## Elastic constant C13, formation energy, Young's modulus and mean nearest-neighbour distance in a set of crystals of space group P4/mmm

We calculated the elastic constant C13, formation energy, Young's modulus and mean nearest-neighbour distance of 11 crystals of space group P4/mmm with PBE in Quantum ESPRESSO, and the table collects the results.

```
crystal     C13 (GPa)  formation energy (eV/atom)  Young's modulus (GPa)  mean nearest-neighbour distance (Å)
AgMo3             161                        0.43                  160.7                               2.7357
YSc2InN4          113                       -1.24                  284.3                               2.2896
Zr2CN             107                       -1.39                  418.6                               2.3230
YSc2AlN4          107                       -1.54                  322.0                               2.1024
NaLiSc2Se4         25                       -1.43                   93.8                               2.6905
NaLaBiI            10                       -1.08                   42.6                               3.2913
CsPbIF2             7                       -1.93                   26.8                               2.8884
K5ICl4              4                       -1.77                   14.4                               3.2443
Cs5ICl4             4                       -1.84                   11.3                               3.5661
Rb5ICl4             4                       -1.79                   12.6                               3.3977
LiInS               1                       -0.58                   44.0                               2.5585
```

- Among these crystals, Cs5ICl4 has the lowest Young's modulus, 11.3 GPa, while that of Zr2CN is highest, 418.6 GPa.
- Comparing any two crystals, the one with the larger mean nearest-neighbour distance usually has the lower Young's modulus.
- AgMo3 and LiInS go against this tendency: AgMo3 has the larger mean nearest-neighbour distance (2.7357 Å against 2.5585 Å), yet its Young's modulus, 160.7 GPa, is higher than that of LiInS, 44.0 GPa.
- One element descends its group in the series K5ICl4 14.4 GPa, Rb5ICl4 12.6 GPa, Cs5ICl4 11.3 GPa, and the Young's modulus becomes smaller at each step.